# Table of band gap and mean nearest-neighbour distance for sheets that contain sulfur

For 8 sheets that contain sulfur, the band gap and mean nearest-neighbour distance given here were calculated with r2SCAN+D3(BJ), using the unnamed code.

| crystal | form | band gap (eV) | mean nearest-neighbour distance (Å) |
|---|---|---|---|
| InSbS | 4 layers | 1.440 | 2.6243 |
| Zr2Hf3SeS9 | 2 layers | 1.302 | 2.5528 |
| Sn4Se7S | single layer | 1.119 | 2.6743 |
| TiSeS | 5 layers | 0.000 | 2.4561 |
| TaTeS | 4 layers | 0.000 | 2.5766 |
| Cu2Bi2SeSO2 | 2 layers | 0.000 | 2.3184 |
| Zn2In2S5 | single layer | 0.000 | 2.3804 |
| NbS2 | 3 layers | 0.000 | 2.4728 |

At 2.6743 Å, the mean nearest-neighbour distance of Sn4Se7S is the largest listed here. The smallest value, 2.3184 Å, is that of Cu2Bi2SeSO2. Where the mean nearest-neighbour distance is larger, the band gap is mostly larger as well. For Sn4Se7S (mean nearest-neighbour distance 2.6743 Å, band gap 1.119 eV) and InSbS (mean nearest-neighbour distance 2.6243 Å, band gap 1.440 eV), the tendency fails: the larger mean nearest-neighbour distance belongs to Sn4Se7S, yet its band gap is smaller.